### Computed maximum zone-centre phonon frequency without LO shift, volume per atom and minimum optical phonon frequency for crystals that contain oxygen

For 11 crystals that contain oxygen, the maximum zone-centre phonon frequency without LO shift, volume per atom and minimum optical phonon frequency were calculated with MACE-MPA-0 using MACE 0.3.16 and are given below.

```
crystal            max. phonon at Γ, no LO shift (cm⁻¹)  volume per atom (Å³)  min. optical phonon at Γ (cm⁻¹)
La2SO2 (P-3m1)                                   373.89                 19.91                               86
CsNdO2 (I4_1/amd)                                435.10                 20.89                             −267
ZrHgCO (P3m1)                                    548.50                 17.22                               12
LiPb2BiO6 (R3)                                   566.98                 14.44                               93
Zr2N2O (I4/mmm)                                  686.12                 18.28                              131
HfNbSiGeO8 (Cm)                                  721.45                 11.89                             −204
Sr2HfSnO6 (P4/m)                                 722.38                 13.82                               51
HfGeO4 (P2_1/c)                                  758.94                 11.12                               70
ScAlGa2O6 (P-6m2)                                778.49                 10.91                               77
Sc2TeO6 (R-3)                                    781.08                 15.14                              164
YTaSi2O8 (I-4m2)                                1014.26                 11.42                              133
```

YTaSi2O8 has the highest maximum zone-centre phonon frequency without LO shift in the table at 1014.26 cm⁻¹, while La2SO2 has the lowest at 373.89 cm⁻¹. Crystals with a higher maximum zone-centre phonon frequency without LO shift tend to have a smaller volume per atom. Sc2TeO6 departs from this trend: its maximum zone-centre phonon frequency without LO shift of 781.08 cm⁻¹ exceeds the 721.45 cm⁻¹ of HfNbSiGeO8, yet its volume per atom of 15.14 Å³ is larger than the 11.89 Å³ of HfNbSiGeO8. Although ScAlGa2O6 and Sc2TeO6 share almost the same maximum zone-centre phonon frequency without LO shift (778.49 cm⁻¹, 781.08 cm⁻¹), their volumes per atom differ clearly, at 10.91 Å³ and 15.14 Å³. Imaginary phonon frequencies are listed as negative values. Their presence means the structure is not stable in this form.